## Surface energy and density of states near the Fermi level of films with (001) faces that contain copper

The table lists the surface energy and density of states near the Fermi level of 8 films with (001) faces that contain copper, calculated with r2SCAN in the unnamed code.

\begin{tabular}{lrrrr}
\hline
crystal & crystal structure & film & surface energy (J/m²) & DOS within 0.2 eV of the Fermi level (states/eV per atom) \\
\hline
Al2Cu2Pt(001) & C2/m & 13.4 Å & 1.6 & 0.26 \\
MgCu4P2(001) & P4\_2/mnm & 5.6 Å & 1.0 & 0.26 \\
Cu(001) & fcc & 19.6 Å & 1.8 & 0.31 \\
Cu3Sn(001) & Pmmn & 9.6 Å & 0.9 & 0.36 \\
MgAl2Cu(001) & Cmcm & 7.0 Å & 1.6 & 0.37 \\
Cu4Pt(001) & Immm & 13.0 Å & 2.0 & 0.38 \\
Zr2Cu(001) & I4/mmm & 22.1 Å & 2.3 & 1.09 \\
V3Cu2(001) & I4/mmm & 6.9 Å & 2.3 & 1.20 \\
\hline
\end{tabular}

A higher density of states near the Fermi level usually goes together with a higher surface energy in this table. One exception is Cu3Sn(001). Its density of states near the Fermi level is higher than that of Al2Cu2Pt(001) (0.36 states/eV per atom against 0.26 states/eV per atom), but its surface energy, 0.9 J/m², is lower than that of Al2Cu2Pt(001), 1.6 J/m².